## Longitudinal speed of sound, mean nearest-neighbour distance and transverse speed of sound for crystals of four elements

Each row holds one of 18 crystals of four elements. The columns give the longitudinal speed of sound, mean nearest-neighbour distance and transverse speed of sound, calculated with SevenNet-l3i5 in SevenNet 0.13.0.

```
crystal             longitudinal speed of sound (km/s)  mean nearest-neighbour distance (Å)  transverse speed of sound (km/s)
AlB2SbP2 (P3m1)                                   6.39                                 2.12                             3.810
Li6SbAsO8 (P2)                                    6.48                                 1.96                             3.778
Mg4Zn2CdO7 (C2/m)                                 7.00                                 2.10                             3.774
Ba2SrSn3O9 (Cmmm)                                 6.23                                 2.25                             3.635
LaYBe2O5 (Cc)                                     6.47                                 1.79                             3.542
CrCoNi2B4 (Pm)                                    7.39                                 1.95                             3.540
Fe2CoNi3B6 (Amm2)                                 7.17                                 1.95                             3.398
ScTa2AlO8 (P2)                                    6.50                                 1.94                             3.315
Si5SnPbC5 (P3m1)                                  6.06                                 1.99                             3.202
ZrHfSiC (R3m)                                     5.76                                 2.43                             3.167
Hf2SiGe3N8 (Cm)                                   6.24                                 1.96                             3.033
Al2B2SbAs3 (Cm)                                   4.82                                 2.23                             2.701
MgCdW2O8 (P2)                                     5.14                                 1.93                             2.612
TiNi2IrSi4 (Pm)                                   5.40                                 2.42                             2.580
ScGa2InS6 (P-3m1)                                 5.20                                 2.47                             2.380
RbK3Ta4O12 (C2)                                   4.33                                 2.08                             2.214
AlIn5As4N2 (Pmm2)                                 3.88                                 2.30                             1.915
Zn2CdHg3Te6 (P3m1)                                2.86                                 2.79                             1.400
```

The transverse speed of sound mostly rises with the longitudinal speed of sound. Crystals with a higher longitudinal speed of sound usually show a higher transverse speed of sound. CrCoNi2B4 and AlB2SbP2 go against this tendency. CrCoNi2B4 has the higher longitudinal speed of sound of the two (7.39 km/s against 6.39 km/s). Yet its transverse speed of sound is lower (3.540 km/s against 3.810 km/s).